This table collects 8 crystals of space group Pm-3m. Their density and mean nearest-neighbour distance were calculated with UPET at the PET-OMat-S level. Keep in mind that the mean atomic mass comes from the chemical formula, not from the calculations.

```
crystal  density (g/cm³)  mean atomic mass (u)  mean nearest-neighbour distance (Å)
MnFe3N               7.3                 47.30                               2.0413
NbSe                 6.6                 85.94                               2.5340
Sr3SbN               4.7                 79.73                               2.8252
GaNi3N               8.0                 51.96                               2.0440
MgCd3S4              5.0                 61.22                               2.7229
Ca3SbN               3.7                 51.20                               2.6376
AlCo3C               7.0                 43.16                               2.0133
Ba3SbN               5.3                109.55                               3.0116
```

Of all entries, AlCo3C has the smallest mean nearest-neighbour distance and Ba3SbN the largest, at 2.0133 Å and 3.0116 Å respectively. On the whole, mean nearest-neighbour distance and mean atomic mass rise together here: a larger mean nearest-neighbour distance usually comes with a higher mean atomic mass. An example that goes the other way: the mean nearest-neighbour distance of MgCd3S4 (2.7229 Å) is larger than that of NbSe (2.5340 Å), and still MgCd3S4 has a lower mean atomic mass, 61.22 u compared with 85.94 u. The mean nearest-neighbour distance increases step by step through Ca3SbN 2.6376 Å, Sr3SbN 2.8252 Å, Ba3SbN 3.0116 Å, a series in which only one element changes, down a single group.